We consider 7 single layers. Their density of states near the Fermi level and work function were calculated with GPAW at the RPBE level and are listed below. Before the present calculations, all structures were relaxed with PBEsol.

| crystal | DOS within 0.2 eV of the Fermi level (states/eV per atom) | work function (eV) |
|---|---|---|
| ZrMoS4 | 0.57 | 6.02 |
| TiMo2S6 | 0.23 | 5.66 |
| NbSnS4 | 0.45 | 5.58 |
| TiSeS | 0.19 | 5.38 |
| InSbSe3 | 0.24 | 5.27 |
| ZrRe2O8 | 0.39 | 5.10 |
| GaSbSe3 | 0.30 | 5.04 |

The largest work function is found for ZrMoS4 and the smallest for GaSbSe3. In this table, the density of states near the Fermi level and the work function show no clear relation. For the 4 crystals that contain sulfur, the work function averages 5.66 eV, against 5.14 eV for the other crystals.